### Crystals that contain aluminium: elastic constant C13 and transverse speed of sound

The table lists the elastic constant C13 and transverse speed of sound of 10 crystals that contain aluminium, calculated with PBEsol in VASP.

| crystal | structure | C13 (GPa) | transverse speed of sound (km/s) |
|---|---|---|---|
| AlI | NiAs type | 16.71 | 1.397 |
| Al2HgTe4 | P-42m | 23.02 | 1.692 |
| AlAgTe2 | I-42d | 42.94 | 1.803 |
| Al2SbP | P-4m2 | 50.64 | 3.196 |
| AlAs | wurtzite | 36.48 | 3.208 |
| AlBSbN | R3m | 55.47 | 3.391 |
| Al3Pd2 | P-3m1 | 86.91 | 3.404 |
| Al4AsP3 | P3m1 | 43.23 | 3.951 |
| TiNbAlC | P-6m2 | 95.51 | 4.744 |
| AlInB2N4 | P-4m2 | 164.65 | 5.250 |

Crystals with a higher elastic constant C13 tend to have a higher transverse speed of sound, though not in every case. Compared with Al4AsP3, AlBSbN has the higher elastic constant C13 (55.47 GPa against 43.23 GPa) and still the lower transverse speed of sound (3.391 km/s against 3.951 km/s). A near match in elastic constant C13 (42.94 GPa for AlAgTe2, 43.23 GPa for Al4AsP3) comes with a clear gap in transverse speed of sound (1.803 km/s against 3.951 km/s). Of the crystals listed, AlInB2N4 has the highest elastic constant C13, at 164.65 GPa, and AlI the lowest, at 16.71 GPa.